The following table gives the formation energy and volume per atom for 12 crystals that contain oxygen. The values are results of PBE+U calculations run in VASP. Mean atomic masses are also listed. They follow from the formula of each crystal rather than from the calculations.

```
crystal      structure  mean atomic mass (u)  formation energy (eV/atom)  volume per atom (Å³)
Na8Mn2Ag6O9        P-3                    43                       -1.09                  15.2
K2CrI6O18          P-1                    44                       -1.16                  16.3
K4NiSbO5            Cm                    38                       -1.53                  23.1
Nb2Fe2Hg2O9      P-3c1                    56                       -1.96                  14.1
CsVTlO3           Cmcm                    73                       -2.00                  20.9
Fe3Sb4O6F6       I-43m                    46                       -2.13                  15.7
Ba4Y2Co6O13       Fmmm                    52                       -2.34                  14.6
Li4Al3FeO8        R-3m                    18                       -2.79                   8.6
Sm2MnSbO7         Imma                    54                       -2.91                  13.1
Ba2SmV2O7       I4/mmm                    53                       -3.00                  13.9
ZrMnSiO5           P-1                    32                       -3.19                  13.4
Er3YV4O16         C222                    44                       -3.21                  13.5
```

Among the entries, Na8Mn2Ag6O9 has the highest formation energy, at -1.09 eV/atom, and Er3YV4O16 has the lowest formation energy, at -3.21 eV/atom. The formation energy and the volume per atom show a broad tendency to go together. Crystals with a higher formation energy mostly also have a larger volume per atom. Against this tendency, Na8Mn2Ag6O9 has a higher formation energy than CsVTlO3 (-1.09 eV/atom and -2.00 eV/atom) but a smaller volume per atom (15.2 Å³ and 20.9 Å³).